Here we look at 17 crystals of space group Cm. Their Debye temperature and maximum zone-centre phonon frequency without LO shift, given in the table, come from calculations with PET-MAD-S 1.6 carried out in UPET.

\begin{tabular}{lrr}
\hline
crystal & elastic Debye temperature (K) & max. phonon at Γ, no LO shift (cm⁻¹) \\
\hline
Al7AsP6 & 512.74 & 442.94 \\
W2MoSi3Ge3 & 528.86 & 393.69 \\
AlInBSb3 & 276.48 & 530.82 \\
Al4As3P & 412.24 & 407.32 \\
Mg5Zn3Se4S4 & 302.12 & 382.91 \\
ScAlIn2N4 & 476.89 & 663.83 \\
ScGa2N3 & 544.33 & 713.15 \\
In3BAs2P2 & 272.99 & 657.59 \\
ScGa5N6 & 584.37 & 736.40 \\
NbMoAs4 & 409.07 & 278.61 \\
AlInBP3 & 490.92 & 664.38 \\
Al2GaAuSb4 & 184.83 & 298.59 \\
Y2ScInN4 & 566.37 & 590.68 \\
AlGa3PN3 & 582.06 & 621.66 \\
Mg4TeS3 & 298.10 & 345.44 \\
In3SbAsP & 228.40 & 303.44 \\
LaAl2GaSb4 & 216.66 & 307.22 \\
\hline
\end{tabular}

If we order the crystals by maximum zone-centre phonon frequency without LO shift, the Debye temperature mostly increases along the list, so a higher maximum zone-centre phonon frequency without LO shift tends to come with a higher Debye temperature. In3BAs2P2 and W2MoSi3Ge3 go against this tendency. In3BAs2P2 has the higher maximum zone-centre phonon frequency without LO shift (657.59 cm⁻¹ against 393.69 cm⁻¹), yet its Debye temperature is lower: 272.99 K against 528.86 K. The maximum zone-centre phonon frequency without LO shift is highest for ScGa5N6, at 736.40 cm⁻¹, and lowest for NbMoAs4, at 278.61 cm⁻¹.